## Crystals of four elements: mean nearest-neighbour distance, density and formation energy

For this part of the report, 13 crystals of four elements were calculated with PET-OMat-S+D3(BJ) in UPET 0.3.1, and their mean nearest-neighbour distance, density and formation energy are given in the table. The mean atomic mass was not calculated in the runs. It was worked out from the chemical formula.

\begin{tabular}{lrrrrr}
\hline
crystal & structure & mean nearest-neighbour distance (Å) & density (g/cm³) & mean atomic mass (u) & formation energy (eV/atom) \\
\hline
Ga2In3Sb2As3 & R3m & 2.584 & 5.504 & 95.22 & -0.114 \\
Sc3AlIn2N6 & P2/m & 2.197 & 5.852 & 39.63 & -1.164 \\
CsNaMnH6 & F-43m & 1.944 & 2.500 & 24.10 & -0.048 \\
In4TeSe2S & R3m & 2.683 & 5.409 & 97.11 & -0.444 \\
RbKLa2Se4 & C2/m & 3.098 & 4.603 & 89.78 & -1.826 \\
MgZnBrN & R3m & 2.291 & 5.136 & 45.90 & -0.732 \\
LuAgTeSe & R3m & 2.864 & 8.202 & 122.35 & -0.966 \\
In4SbAs2P & P-42m & 2.634 & 5.384 & 95.23 & -0.113 \\
Cs2LiBiCl6 & Fm-3m & 2.819 & 3.915 & 69.44 & -1.899 \\
ZnCd3Te2Se2 & P3m1 & 2.646 & 5.635 & 101.97 & -0.424 \\
Rb2Au2I5Cl & Cm & 2.771 & 5.425 & 123.48 & -0.978 \\
Sc5AlGaN7 & Cm & 2.157 & 4.693 & 29.97 & -1.702 \\
Ga2Cu2SeS3 & Pc & 2.294 & 4.785 & 55.21 & -0.588 \\
\hline
\end{tabular}

The largest mean nearest-neighbour distance in the table was found for RbKLa2Se4, at 3.098 Å, while the smallest mean nearest-neighbour distance was that of CsNaMnH6, at 1.944 Å. Crystals with a higher mean atomic mass tended to have a larger mean nearest-neighbour distance as well. This did not hold for ZnCd3Te2Se2 and RbKLa2Se4. The mean atomic mass of ZnCd3Te2Se2 was higher, 101.97 u against 89.78 u, yet its mean nearest-neighbour distance was smaller, 2.646 Å against 3.098 Å. In4SbAs2P and Cs2LiBiCl6 likewise went against the tendency. In our results In4SbAs2P showed the higher mean atomic mass (95.23 u versus 69.44 u) together with a smaller mean nearest-neighbour distance (2.634 Å versus 2.819 Å).